**Worked example: volume per atom, lattice parameter b and effective hole mass of crystals of space group P1**

The volume per atom, lattice parameter b and effective hole mass of 9 crystals of space group P1 were calculated with r2SCAN+rVV10. The program was the unnamed code. The results are in the table.

```
crystal      volume per atom (Å³)  b (Å)  hole mass (mₑ)
Zn2HgTe3                   27.222   7.64             0.3
W3Te4S2                    23.674   5.90             1.1
Ge2SeS                     22.494   7.42             1.0
W3Te2S4                    20.995   5.67             0.9
Zn2HgS3                    19.290   6.81             0.6
TaVMoO8                    13.123   5.39             2.0
Y2TaNbO8                   11.763   5.18             1.9
ScAlGa2O6                  10.691   6.30             4.0
ScAl3Ga4O12                10.316   6.29             3.7
```

Sort the crystals by volume per atom. The effective hole mass then mostly falls. So a larger volume per atom tends to mean a smaller effective hole mass. The trend fails for W3Te4S2 and Zn2HgS3. Their volume per atom values are 23.674 Å³ and 19.290 Å³. Their effective hole mass values are 1.1 mₑ and 0.6 mₑ. The effective hole mass of W3Te4S2 is larger, although its volume per atom is larger.